### A table of sheets that contain sulfur with their energy above the bulk and band gap

We start from a table of 8 sheets that contain sulfur. The columns give the energy above the bulk and band gap, which were obtained from PBE+D3(BJ) calculations run in VASP.

<table>
<tr><th>crystal</th><th>form</th><th>energy above the bulk (J/m²)</th><th>band gap (eV)</th></tr>
<tr><td>Sb2Te2S</td><td>3 layers</td><td>0.587</td><td>0.0</td></tr>
<tr><td>TaReS4</td><td>3 layers</td><td>0.577</td><td>0.7</td></tr>
<tr><td>WMo3S8</td><td>single layer</td><td>0.533</td><td>1.8</td></tr>
<tr><td>ZrHf2Nb2S10</td><td>2 layers</td><td>0.504</td><td>0.0</td></tr>
<tr><td>TaIrS4</td><td>single layer</td><td>0.494</td><td>0.5</td></tr>
<tr><td>VSn2Se4S2</td><td>single layer</td><td>0.409</td><td>0.0</td></tr>
<tr><td>Zr2Sn2Se3S5</td><td>single layer</td><td>0.374</td><td>0.0</td></tr>
<tr><td>HgSbS3</td><td>2 layers</td><td>0.353</td><td>1.1</td></tr>
</table>

Plotting band gap against energy above the bulk for this table would show a scatter without a clear trend.